# Worked example: effective electron mass, volume per atom and formation energy of crystals of three elements

In this exercise we work with 7 crystals of three elements, whose effective electron mass, volume per atom and formation energy were computed at the LDA level in SIESTA. Only the mean atomic mass was obtained without calculation, simply from the formula.

| crystal | electron mass (mₑ) | volume per atom (Å³) | mean atomic mass (u) | formation energy (eV/atom) |
|---|---|---|---|---|
| Al2SbAs (R3m) | 0.1 | 25.5 | 62.66 | −0.30 |
| ZrCoSb (half-Heusler) | 1.7 | 17.9 | 90.64 | −0.82 |
| NaAlSe2 (I-42d) | 0.2 | 24.7 | 51.98 | −1.08 |
| Mg3Se2S (Imm2) | 0.2 | 24.7 | 43.82 | −1.35 |
| NaBiO3 (R3c) | 0.5 | 13.2 | 55.99 | −1.43 |
| ZnSnO3 (C2/m) | 0.2 | 12.5 | 46.42 | −1.83 |
| YNbO4 (Cmmm) | 0.8 | 12.8 | 40.97 | −3.44 |

Formation energy and volume per atom tend to move together here, a higher formation energy mostly coming with a larger volume per atom. Compare ZrCoSb with Mg3Se2S. With −0.82 eV/atom against −1.35 eV/atom, ZrCoSb has the higher formation energy, and still its volume per atom is smaller: 17.9 Å³ against 24.7 Å³. Of all entries, Al2SbAs shows the largest volume per atom (25.5 Å³), while ZnSnO3 shows the smallest (12.5 Å³). Keep in mind that LDA usually underestimates volumes slightly, so the densities come out slightly too high.